## Densities of states near the Fermi level of crystals of space group P4mm

The table below lists the densities of states near the Fermi level of 12 crystals of space group P4mm, calculated with optB88-vdW in SIESTA. All calculations started from structures that had been relaxed with PBE. We did not compute the mean atomic mass. It was obtained from the chemical formula.

<table>
<tr><th>crystal</th><th>mean atomic mass (u)</th><th>DOS within 0.2 eV of the Fermi level (states/eV per atom)</th></tr>
<tr><td>MnCo2Ni</td><td>57.9</td><td>1.4</td></tr>
<tr><td>MnCo2Pd</td><td>69.8</td><td>1.3</td></tr>
<tr><td>MnCo2Pt</td><td>92.0</td><td>1.2</td></tr>
<tr><td>Fe3CoNiPd</td><td>65.3</td><td>1.1</td></tr>
<tr><td>AlCdCoRu</td><td>74.8</td><td>1.1</td></tr>
<tr><td>MnFe3Ni3Pd</td><td>63.1</td><td>0.8</td></tr>
<tr><td>AlInCoRu</td><td>75.5</td><td>0.7</td></tr>
<tr><td>AlGaCoRu</td><td>64.2</td><td>0.6</td></tr>
<tr><td>Mn3CoNiPd</td><td>64.8</td><td>0.5</td></tr>
<tr><td>AlCoRuSn</td><td>76.4</td><td>0.4</td></tr>
<tr><td>AlCoRuGe</td><td>64.9</td><td>0.4</td></tr>
<tr><td>Nb2CrWN2</td><td>74.9</td><td>0.3</td></tr>
</table>

Across the table, the density of states near the Fermi level gave no clear indication of the mean atomic mass. Along MnCo2Ni 1.4 states/eV per atom, MnCo2Pd 1.3 states/eV per atom, MnCo2Pt 1.2 states/eV per atom, with one element stepping down its group, each step lowered the density of states near the Fermi level.